# Computed band gaps: crystals of space group P31m

For 9 crystals of space group P31m, band gaps were calculated with G0W0@PBE in VASP 6.6.1 and are tabulated below. Structures were relaxed beforehand with PBEsol. The mean atomic mass is not a calculated result but follows from the formula.

\begin{tabular}{lrr}
\hline
crystal & band gap (eV) & mean atomic mass (u) \\
\hline
AlGa2In3N6 & 1.113 & 50 \\
Al6SbAs3P2 & 2.283 & 48 \\
Al5GaP6 & 2.498 & 33 \\
Si5PbC6 & 2.728 & 35 \\
Si5SnC6 & 3.196 & 28 \\
Sc2AlGa3N6 & 3.525 & 34 \\
Al2InB3N6 & 4.398 & 24 \\
Al3Ga2BN6 & 4.845 & 26 \\
Al2GaB3N6 & 5.434 & 20 \\
\hline
\end{tabular}

Broadly, a crystal with a larger band gap has a lower mean atomic mass. An exception: Si5PbC6 has the larger band gap (2.728 eV against 2.498 eV for Al5GaP6) but a higher mean atomic mass (35 u against 33 u). Mean band gap: 4.892 eV for the 3 crystals that contain boron, 2.557 eV for the others.